Each row gives the calculated change in volume per atom and distance to the site's neighbours for one of 9 point defects in crystals that contain zirconium. The calculations used PBE, run in VASP 6.6.1.

| crystal | crystal structure | defect | change in volume (%) | mean distance to neighbours (Å) |
|---|---|---|---|---|
| BaZrO3 | cubic perovskite | 14.3% Fe | −2.453 | 2.02 |
| ZrHfO4 | Cmmm | Ti-doped, cell of 24 atoms | −1.954 | 2.01 |
| Zr2Ni | I4/mcm | 25% Pt | 2.821 | 2.79 |
| ZrTa2C3 | Pmmn | 16.7% N | −0.953 | 2.30 |
| ZrHfW4 | F-43m | Ta-doped, cell of 24 atoms | 0.487 | 2.73 |
| Zr2Pt2SiGe | R3m | Au-doped, cell of 24 atoms | 0.782 | 2.72 |
| BaSrZr2O6 | I-42m | 8.33% N | 0.895 | 2.17 |
| ZrV2 | cubic Laves | 6.25% Ta | 1.524 | 2.70 |
| ZrHf2C3 | P-3m1 | Ta-doped, cell of 24 atoms | −1.432 | 2.28 |

Crystals with a larger distance to the site's neighbours tend to have a larger change in volume per atom as well. Compare ZrTa2C3 with 16.7% N and BaSrZr2O6 with 8.33% N. The distance to the site's neighbours is larger for ZrTa2C3 with 16.7% N (2.30 Å) than for BaSrZr2O6 with 8.33% N (2.17 Å), while the change in volume per atom is smaller for ZrTa2C3 with 16.7% N (−0.953 %) than for BaSrZr2O6 with 8.33% N (0.895 %).

Ta-doped ZrHfW4 and ZrV2 with 6.25% Ta form a further exception. Although Ta-doped ZrHfW4 has a larger distance to the site's neighbours (2.73 Å, compared with 2.70 Å for ZrV2 with 6.25% Ta), its change in volume per atom is smaller: 0.487 %, compared with 1.524 %. No crystal in the table exceeds the change in volume per atom of Zr2Ni with 25% Pt, which is 2.821 %. None falls below that of BaZrO3 with 14.3% Fe, which is −2.453 %.